Band gap, electron affinity and ionisation energy for a set of films that contain indium

For 16 films that contain indium I computed band gap, electron affinity and ionisation energy at the LDA level in CP2K. The table gives the values. Before these calculations, I had relaxed the crystal structures with PBEsol.

```
crystal             crystal structure    film  band gap (eV)  electron affinity (eV)  ionisation energy (eV)
YScInN3(110)                     I4mm   7.0 Å           0.88                    3.20                   4.077
Sc2InN3(110)                   I4/mmm   4.5 Å           1.00                    3.38                   4.378
In3SbP2(100)                    I-4m2   8.6 Å           0.62                    4.25                   4.872
Ga5InAs6(010)                      Cm  18.2 Å           0.57                    4.34                   4.911
GaIn2As3(100)                   I-4m2   6.3 Å           0.21                    4.74                   4.945
AlIn2Sb2As(11-20)                P3m1   6.6 Å           0.23                    4.76                   4.994
AlGa2In2As5(11-20)                R3m   6.2 Å           0.29                    4.83                   5.122
Al4InSb5(11-20)                   R3m   4.4 Å           1.36                    3.90                   5.260
AlInCu2O4(10-10)                P-3m1  10.6 Å           0.37                    4.95                   5.326
AlIn2Sb2P(11-20)                 P3m1   4.4 Å           1.44                    3.90                   5.346
Al4InAs2P3(100)                  Imm2   6.0 Å           0.23                    5.19                   5.419
AlInAsP(11-20)                    R3m   8.2 Å           1.25                    4.21                   5.455
In6PN5(10-10)                    P31m   5.5 Å           0.70                    4.77                   5.471
AlInP2(11-20)                    P3m1  14.0 Å           1.20                    4.29                   5.483
Al5InAs3P3(010)                    Cm   6.0 Å           0.36                    5.16                   5.522
Al2Ga2InP5(100)                 I-4m2   3.9 Å           1.66                    3.99                   5.650
```

Of all the crystals, Al4InAs2P3(100) has the largest electron affinity, at 5.19 eV, and YScInN3(110) has the smallest, at 3.20 eV. As a rule, the band gap is smaller where the electron affinity is larger, though not in every case. An exception is AlInCu2O4(10-10): its electron affinity (4.95 eV) is larger than that of GaIn2As3(100) (4.74 eV), yet its band gap (0.37 eV) is larger than that of GaIn2As3(100) (0.21 eV).